Computed ionisation energy and electron affinity across films that contain lead

The values below are ionisation energy and electron affinity of 11 films that contain lead, computed with PBE as implemented in VASP. The crystal structures were relaxed beforehand with a different method, PBEsol.

```
crystal          crystal structure    film  ionisation energy (eV)  electron affinity (eV)
PbO2(100)                     Pbcn  10.1 Å                     7.7                   7.515
SiGe2Pb(11-20)                P3m1   8.3 Å                     4.5                   4.394
Cd2Pb3Te5(100)                C2/m  19.2 Å                     4.8                   4.377
Pb3Te2S(100)                I4/mmm  11.1 Å                     4.4                   4.340
PbS2(100)                   I4/mcm  12.1 Å                     4.7                   4.279
Pb6SeS5(100)                  C2/m  18.9 Å                     4.1                   4.075
Pb5Te2Se2S(010)                R3m   6.6 Å                     4.5                   3.968
PbSe(110)                rock salt  17.5 Å                     4.6                   3.941
Pb2TeS(010)                   C2/m  17.6 Å                     4.6                   3.804
SnPb2TeSe2(010)               Imm2  12.4 Å                     4.2                   3.494
CdPbO2(010)                 P2_1/m   8.0 Å                     5.1                   2.976
```

In this table, ionisation energy and electron affinity show no clear relation. The ionisation energy ranges from 4.1 eV for Pb6SeS5(100) to 7.7 eV for PbO2(100).